# Calculated elastic constant C33 and effective hole mass of crystals that contain tellurium

For 16 crystals that contain tellurium, the table gives the elastic constant C33 and effective hole mass as calculated with LDA in CP2K.

| crystal | structure | C33 (GPa) | hole mass (mₑ) |
|---|---|---|---|
| Mo2Te3Se | P-3m1 | 51.2 | 1.3 |
| AsPTe2Se | R3m | 46.7 | 0.2 |
| Mo2TeSeS2 | R3m | 59.6 | 0.8 |
| AlGaCdTe4 | I-4 | 54.2 | 0.2 |
| Mo4Te7Se | P3m1 | 50.7 | 1.2 |
| B2Te5 | I4/m | 123.8 | 0.3 |
| Zn2TeSe | P3m1 | 121.1 | 0.2 |
| GaInTeSe | R3m | 32.4 | 0.1 |
| Bi2TeSeS | R3m | 51.0 | 0.1 |
| MnBi2Te2Se2 | R-3m | 61.3 | 0.2 |
| CdTe | wurtzite | 77.2 | 0.2 |
| Al4TeSeS2 | P3m1 | 35.1 | 0.3 |
| CsLaTe2 | R-3m | 52.4 | 0.4 |
| PTeI | P3m1 | 35.6 | 0.3 |
| MoTeSe | P6_3mc | 55.0 | 1.0 |
| Zn2TeSe | I-42d | 86.9 | 0.2 |

No clear relation between effective hole mass and elastic constant C33 appears in these data. The elastic constant C33 ranges from 32.4 GPa for GaInTeSe to 123.8 GPa for B2Te5.